**Survey of maximum shift of a host atom, defect formation energy and maximum gap near the Fermi level across lithium interstitials**

The table below gives the maximum shift of a host atom, defect formation energy and maximum gap near the Fermi level of 11 lithium interstitials, calculated with PBE+D3(BJ) in VASP.

```
crystal    crystal structure                                                                        defect  max. shift of a host atom (Å)  defect formation energy (eV)  max. gap near the Fermi level (eV)
WMo3S8                 P-6m2                                             Li interstitial, cell of 49 atoms                            1.4                         -0.59                                0.59
MoSe2               P6_3/mmc                                             Li interstitial, cell of 25 atoms                            1.0                         -0.40                                0.66
W2Se3S                  P3m1                                             Li interstitial, cell of 25 atoms                            1.0                         -0.33                                0.85
WS2                 P6_3/mmc                                             Li interstitial, cell of 25 atoms                            0.9                         -0.40                                0.85
MgBr2              CdI2 type   Li interstitial, −0.5% biaxial strain in the (0001) plane, cell of 28 atoms                            0.2                          1.31                                4.35
Ga4Se3S                 P3m1                                             Li interstitial, cell of 33 atoms                            0.2                         -0.37                                0.94
MgCl2                   R-3m                                             Li interstitial, cell of 37 atoms                            0.1                          1.48                                5.48
WMoTe2Se2               P3m1                                             Li interstitial, cell of 25 atoms                            0.1                         -0.22                                0.50
WMoS4                  P-6m2                                             Li interstitial, cell of 25 atoms                            0.1                         -0.56                                0.77
ZnSe             zinc blende                                             Li interstitial, cell of 33 atoms                            0.1                          0.48                                1.29
WTeS                   P-3m1  Li interstitial, −2.25% biaxial strain in the (0001) plane, cell of 25 atoms                            0.1                         -1.08                                0.49
```

In terms of defect formation energy, the Li interstitial in MgCl2 (1.48 eV) and the Li interstitial in WTeS (-1.08 eV) mark the two ends of the range. Taken as a whole, the table suggests that a higher defect formation energy usually accompanies a larger maximum gap near the Fermi level.

An exception is the Li interstitial in WS2 compared with the Li interstitial in WMoTe2Se2: although the maximum gap near the Fermi level of the Li interstitial in WS2 is larger (0.85 eV against 0.50 eV), its defect formation energy is lower (-0.40 eV against -0.22 eV). Averaged over the 6 crystals that contain sulfur, the defect formation energy is -0.56 eV. For the remaining crystals the average is 0.53 eV. The defects considered carry no charge. Their energies assume that atoms are exchanged with the pure elements.